Calculated values (r2SCAN, the unnamed code) of the maximum gap near the Fermi level, substitution energy and change in volume per atom for 17 aluminium-doped crystals follow.

| crystal | crystal structure | defect | max. gap near the Fermi level (eV) | substitution energy (eV) | change in volume (%) |
|---|---|---|---|---|---|
| ScN | zinc blende | Al-doped, cell of 32 atoms | 2.714 | 1.086 | −1.9 |
| BeSnAs2 | I-42d | Al-doped, cell of 32 atoms | 0.988 | −0.324 | −1.5 |
| Sc3InN4 | C2/m | Al-doped, cell of 48 atoms | 1.133 | −2.321 | −1.5 |
| InCuTe2 | I-42d | Al-doped, cell of 32 atoms | 0.555 | −0.176 | −1.2 |
| Zn2HgTe2Se | Cm | Al-doped, +4.5% biaxial strain in the (10-10) plane, cell of 24 atoms | 0.223 | −0.445 | −0.5 |
| Y2O3 | P-3m1 | Al-doped, cell of 45 atoms | 4.750 | 1.937 | −0.5 |
| GaN | wurtzite | Al-doped, cell of 48 atoms | 2.450 | −1.930 | −0.4 |
| CdGeAs2 | I-42d | Al-doped, cell of 40 atoms | 0.220 | −0.516 | −0.1 |
| GaCd2AgTe4 | I-42m | Al-doped, cell of 32 atoms | 1.024 | −0.436 | 0.0 |
| Ga2SbAs | P-4m2 | Al-doped, cell of 32 atoms | 0.326 | −0.183 | 0.1 |
| InGaZnO4 | R3m | Al-doped, cell of 49 atoms | 1.904 | −2.958 | 0.1 |
| MgZnO2 | P3m1 | Al-doped, cell of 32 atoms | 2.010 | −2.272 | 0.1 |
| GaIn3Te4 | I-42m | Al-doped, cell of 32 atoms | 0.210 | −0.431 | 0.2 |
| HfSiC2 | P3m1 | Al-doped, cell of 72 atoms | 1.424 | 1.037 | 0.4 |
| MgZnSe2 | P3m1 | Al-doped, cell of 36 atoms | 2.159 | 1.200 | 1.1 |
| Mg2Zn2Hg3Te7 | Cm | Al-doped, cell of 28 atoms | 0.846 | 0.819 | 1.5 |
| BeSnAsP | Cc | Al-doped, cell of 32 atoms | 0.986 | 0.468 | 1.9 |

Maximum gap near the Fermi level does not follow substitution energy in any clear way across these crystals. Averaged over the 3 crystals that contain oxygen, the maximum gap near the Fermi level is 2.888 eV. For the remaining crystals it is 1.090 eV. The largest maximum gap near the Fermi level in the table belongs to Al-doped Y2O3 (4.750 eV), the smallest to Al-doped GaIn3Te4 (0.210 eV).

Convention: defects are neutral, and the reference for added or removed atoms is the pure elements.